Using PET-OMat-S+D3(BJ) as implemented in UPET, the substitution energy, distance to the site's neighbours and change in volume per atom of 16 arsenic-doped crystals that contain selenium were calculated. The results are shown below.

```
crystal	crystal structure	defect	substitution energy (eV)	mean distance to neighbours (Å)	change in volume (%)
ZrHfSeS3	P3m1	As-doped, cell of 24 atoms	2.83	2.68	0.06
Hf3SeS5	P3m1	As-doped, cell of 36 atoms	2.82	2.63	0.35
SrSe	rock salt	As-doped, cell of 32 atoms	2.69	3.07	0.76
Hf2Se3S	P3m1	As-doped, cell of 24 atoms	2.63	2.64	-0.01
Zn3Cd2SeS4	R3m	As-doped, cell of 30 atoms	2.33	2.39	1.26
ZrHf2Se4S2	P3m1	As-doped, cell of 36 atoms	2.11	2.65	-0.39
W3MoSe4S4	P3m1	As-doped, cell of 36 atoms	1.70	2.57	0.18
WMoSe2S2	P3m1	As-doped, cell of 24 atoms	1.66	2.55	0.31
W3MoSe6S2	P3m1	As-doped, cell of 36 atoms	1.65	2.55	0.18
Mo2SeS3	P3m1	As-doped, cell of 24 atoms	1.59	2.56	-0.08
CrWSe2S2	P3m1	As-doped, −2% biaxial strain in the (0001) plane, cell of 24 atoms	1.49	2.44	0.02
Ti2Sn3Se4S6	P3m1	As-doped, cell of 45 atoms	1.38	2.70	-0.27
WMo3Se3S5	Pm	As-doped, cell of 24 atoms	1.10	2.57	-0.78
Mo4TeSe4S3	Cm	As-doped, cell of 24 atoms	1.09	2.56	-0.60
WMoSe3S	P3m1	As-doped, −2% biaxial strain in the (0001) plane, cell of 24 atoms	1.03	2.57	-0.33
InSbTe2Se	R3m	As-doped, cell of 35 atoms	0.77	2.92	-1.60
```

Of all entries, As-doped InSbTe2Se has the lowest substitution energy at 0.77 eV, and As-doped ZrHfSeS3 the highest at 2.83 eV. Where the substitution energy is higher, the change in volume per atom is mostly larger as well. For As-doped ZrHf2Se4S2 (substitution energy 2.11 eV, change in volume per atom -0.39 %) and As-doped CrWSe2S2 (substitution energy 1.49 eV, change in volume per atom 0.02 %), the tendency fails: the higher substitution energy belongs to As-doped ZrHf2Se4S2, yet its change in volume per atom is smaller. The tendency is broken again by As-doped ZrHfSeS3 and As-doped Zn3Cd2SeS4. With 2.83 eV, the substitution energy of As-doped ZrHfSeS3 is higher than the 2.33 eV of As-doped Zn3Cd2SeS4, whereas its change in volume per atom is smaller, at 0.06 % compared with 1.26 %. For the 4 crystals in the table that contain hafnium, the mean substitution energy comes to 2.60 eV. The remaining crystals have a mean of 1.54 eV. Defect energies are for neutral defects, with atoms exchanged with the pure elements.